Table of elastic constant C11 and band gap: crystals of 5 elements

Each row gives the calculated elastic constant C11 and band gap of one of 8 crystals of 5 elements (PBEsol, the unnamed code).

| crystal | structure | C11 (GPa) | band gap (eV) |
|---|---|---|---|
| Ti2Al2NiCu2Pt | P-4m2 | 277 | 0.0 |
| Nb2V2Si4As3P | I4mm | 367 | 0.0 |
| BaCaAlRuO6 | F-43m | 292 | 0.0 |
| Sr2CaGa3Si3H3 | R3 | 157 | 0.2 |
| Al3GaCd4As4S4 | R3m | 109 | 1.0 |
| BaSrHfPbO6 | P4_2/mmc | 252 | 1.8 |
| Rb2KTa2NbO9 | P3m1 | 255 | 2.2 |
| Sr3TaGa3Si2O14 | P321 | 149 | 4.0 |

The elastic constant C11 mostly falls as the band gap rises: a larger band gap tends to come with a lower elastic constant C11. The trend fails for Rb2KTa2NbO9 against Sr2CaGa3Si3H3. With the larger band gap (2.2 eV against 0.2 eV), Rb2KTa2NbO9 has the higher elastic constant C11 (255 GPa against 157 GPa). Mean band gap: 2.0 eV for the 4 crystals that contain oxygen, 0.3 eV for the rest.